## Point defects in crystals that contain antimony and their calculated defect formation energy and density of states near the Fermi level

The following values are calculated, not measured: defect formation energy and density of states near the Fermi level for 19 point defects in crystals that contain antimony, obtained with PBEsol in Quantum ESPRESSO.

```
crystal	crystal structure	defect	defect formation energy (eV)	DOS within 0.4 eV of the Fermi level (states/eV per atom)
PdSbSe	P2_13	N interstitial, cell of 25 atoms	2.82	0.41
ZrGeSb	P4/nmm	Zr interstitial, cell of 25 atoms	2.10	0.31
ZnSiSbAs	R3m	As vacancy, cell of 27 atoms	2.07	0.16
Na2Zn2SbAs	P4mm	Zn-on-Na antisite (9-fold site), cell of 24 atoms	1.93	0.17
Cu8Sb3As	P4mm	Sb vacancy (site 2 of 3), cell of 23 atoms	1.73	0.34
MnPtSb	half-Heusler	Pt-on-Sb antisite, cell of 24 atoms	1.71	0.43
GeSb2Se4	R-3m	Se interstitial, cell of 29 atoms	1.56	0.43
MgSnSb2	R3m	Sn vacancy, cell of 27 atoms	1.23	0.26
CaZn2SbAs	P3m1	Zn vacancy (4-fold site), cell of 29 atoms	0.91	0.17
NiSbSe4	P2/m	Sb-on-Ni antisite, cell of 24 atoms	0.82	0.49
Al2Ga2SbN3	Pm	Sb-on-Ga antisite (next to 1 N), cell of 32 atoms	0.76	0.11
YSb	rock salt	Sb vacancy, cell of 31 atoms	0.71	0.27
Y2CuAuSb4	P-4m2	Au-on-Sb antisite (site 3 of 3), cell of 32 atoms	0.70	0.33
AlInSbAs	R3m	H interstitial, cell of 29 atoms	0.53	0.40
LaSb	rock salt	H interstitial, cell of 33 atoms	0.45	0.22
AlIn3SbN3	Pmm2	Al-on-Sb antisite, cell of 32 atoms	0.19	0.12
Fe4SbAs	P4mm	Fe vacancy (next to 4 As, 4 Fe and 1 Sb), cell of 23 atoms	-0.20	1.00
Mg4InSb	R-3m	N interstitial, cell of 25 atoms	-0.22	0.23
Ga5Sb3As2	R3m	As-on-Sb antisite (site 1 of 3), cell of 30 atoms	-0.40	0.04
```

Comparing the density of states near the Fermi level with the defect formation energy across the table, no consistent relation emerges.